Films that contain nitrogen: electron affinity and ionisation energy

This screening covers 16 films that contain nitrogen. For each crystal, the electron affinity and ionisation energy were computed at the LDA level using VASP. The crystal structures were relaxed beforehand with PBEsol.

\begin{tabular}{lrrrr}
\hline
crystal & crystal structure & film & electron affinity (eV) & ionisation energy (eV) \\
\hline
Sn3N4(0001) & P6\_3/m & 5.2 Å & 5.928 & 5.943 \\
ZnSnN2(11-20) & P3m1 & 6.8 Å & 5.362 & 5.546 \\
YAl4N5(100) & C2/m & 17.4 Å & 5.295 & 5.346 \\
InN(110) & zinc blende & 14.1 Å & 5.214 & 5.516 \\
B2PN(11-20) & R3m & 8.7 Å & 4.904 & 5.014 \\
AlGaPN(11-20) & P3m1 & 5.3 Å & 4.678 & 5.614 \\
ScGaInN3(11-20) & P3m1 & 9.5 Å & 4.677 & 4.814 \\
Ta2VN3(10-11) & P-62m & 4.8 Å & 4.282 & 4.335 \\
YInN2(001) & I4\_1/amd & 11.6 Å & 4.045 & 4.099 \\
Si2N2O(010) & Cmc2\_1 & 11.0 Å & 3.790 & 6.861 \\
Sc3AlN4(11-20) & R-3m & 7.8 Å & 3.559 & 3.647 \\
ScGaN2(11-20) & P3m1 & 5.0 Å & 3.242 & 4.755 \\
AlBN2(11-20) & P3m1 & 7.1 Å & 2.806 & 5.258 \\
ScAlN2(11-20) & P3m1 & 10.0 Å & 2.380 & 4.587 \\
Sr2N(11-20) & R-3m & 7.6 Å & 2.251 & 2.324 \\
Li4NCl(11-20) & R-3m & 5.4 Å & 1.857 & 3.235 \\
\hline
\end{tabular}

- Of all crystals listed, Si2N2O(010) has the highest ionisation energy (6.861 eV). Sr2N(11-20) has the lowest ionisation energy (2.324 eV).
- In this table, ionisation energy and electron affinity mostly rise together. A few crystals may depart from this.
- Compare Si2N2O(010) with YAl4N5(100). The ionisation energy is 6.861 eV for Si2N2O(010) and 5.346 eV for YAl4N5(100). The electron affinity, however, is 3.790 eV for Si2N2O(010) and 5.295 eV for YAl4N5(100), so that of Si2N2O(010) is smaller.